### Computed Fermi velocity and density of states near the Fermi level for crystals of the CsCl type

We worked through 11 crystals of the CsCl type in FLEUR, computing the Fermi velocity and density of states near the Fermi level of each with WC, and the results went into the table below. The structures we used had already been relaxed with r2SCAN, a different method from the one used here.

```
crystal	mean Fermi velocity (×10⁵ m/s)	DOS within 0.2 eV of the Fermi level (states/eV per atom)
CdAg	15.54	0.3
WMo	6.31	0.5
HfPd	5.48	0.9
ZrPd	4.85	1.2
ThSi	3.63	1.5
TiPd	3.56	1.6
YHg	3.28	1.1
TiCo	3.18	1.1
VCo	2.59	1.0
NiO	1.96	1.4
ZnO	1.47	0.3
```

We looked for a link between density of states near the Fermi level and Fermi velocity and, for these crystals, did not find a clear one. For Fermi velocity, the range ran from 1.47 ×10⁵ m/s for ZnO up to 15.54 ×10⁵ m/s for CdAg.